# Crystals that contain oxygen: band gaps

We calculated the band gaps for 7 crystals that contain oxygen using PBE in GPAW 26.7.0, and the results are gathered in the table. The geometries used here come from an earlier relaxation with r2SCAN, not with the method that produced the tabulated values. The mean atomic mass column is derived from the formula and is not a computed property.

| crystal | structure | mean atomic mass (u) | band gap (eV) |
|---|---|---|---|
| InCuSnO4 | Pmc2_1 | 51.58 | 0.0 |
| Ba3Ti2TaO9 | P4/mmm | 55.51 | 0.0 |
| HgSiH2O4 | Pmc2_1 | 36.84 | 0.9 |
| SrTi2PbO6 | Fm-3m | 48.65 | 2.0 |
| TaNbO5 | Pmc2_1 | 50.55 | 2.8 |
| NaSbO3 | R-3 | 38.55 | 3.0 |
| SiO2 | P4_12_12 | 20.03 | 5.8 |

Looking down the table, you will see that a lower mean atomic mass mostly comes with a larger band gap, although not in every case. There are exceptions, TaNbO5 among them. Its band gap (2.8 eV) is larger than that of HgSiH2O4 (0.9 eV), while its mean atomic mass (50.55 u) is higher than that of HgSiH2O4 (36.84 u).